Below are maximum zone-centre phonon frequency without LO shift and transverse speed of sound of 12 crystals of two elements. All values were calculated with SevenNet-0 in SevenNet.

```json
[
  {"crystal": "TiO2", "structure": "P4_2/mnm", "max. phonon at Γ, no LO shift (cm⁻¹)": 743.1, "transverse speed of sound (km/s)": 4.740},
  {"crystal": "NbP", "structure": "I4_1md", "max. phonon at Γ, no LO shift (cm⁻¹)": 307.9, "transverse speed of sound (km/s)": 3.288},
  {"crystal": "Fe4Ni", "structure": "Fmmm", "max. phonon at Γ, no LO shift (cm⁻¹)": 268.7, "transverse speed of sound (km/s)": 2.495},
  {"crystal": "HfO2", "structure": "I4_1/amd", "max. phonon at Γ, no LO shift (cm⁻¹)": 603.8, "transverse speed of sound (km/s)": 2.422},
  {"crystal": "AlCu", "structure": "R-3m", "max. phonon at Γ, no LO shift (cm⁻¹)": 317.2, "transverse speed of sound (km/s)": 2.393},
  {"crystal": "CoCu", "structure": "NiAs type", "max. phonon at Γ, no LO shift (cm⁻¹)": 248.4, "transverse speed of sound (km/s)": 2.384},
  {"crystal": "Pd4B3", "structure": "C2/c", "max. phonon at Γ, no LO shift (cm⁻¹)": 536.7, "transverse speed of sound (km/s)": 1.933},
  {"crystal": "TiAl3", "structure": "Cu3Au type", "max. phonon at Γ, no LO shift (cm⁻¹)": 254.9, "transverse speed of sound (km/s)": 1.717},
  {"crystal": "Ir3Ru7", "structure": "P-6m2", "max. phonon at Γ, no LO shift (cm⁻¹)": 233.1, "transverse speed of sound (km/s)": 1.663},
  {"crystal": "WMo", "structure": "CsCl type", "max. phonon at Γ, no LO shift (cm⁻¹)": 103.4, "transverse speed of sound (km/s)": 1.066},
  {"crystal": "ThNi2", "structure": "cubic Laves", "max. phonon at Γ, no LO shift (cm⁻¹)": 202.7, "transverse speed of sound (km/s)": 0.941},
  {"crystal": "Ta3Nb", "structure": "P4/mmm", "max. phonon at Γ, no LO shift (cm⁻¹)": 120.1, "transverse speed of sound (km/s)": 0.856}
]
```

A higher transverse speed of sound generally goes with a higher maximum zone-centre phonon frequency without LO shift here, though not in every case. Fe4Ni and Pd4B3 go against this: Fe4Ni has the higher transverse speed of sound (2.495 km/s against 1.933 km/s) but the lower maximum zone-centre phonon frequency without LO shift (268.7 cm⁻¹ against 536.7 cm⁻¹). NbP is another exception: its transverse speed of sound is higher than that of HfO2 (3.288 km/s against 2.422 km/s), yet its maximum zone-centre phonon frequency without LO shift is lower (307.9 cm⁻¹ against 603.8 cm⁻¹).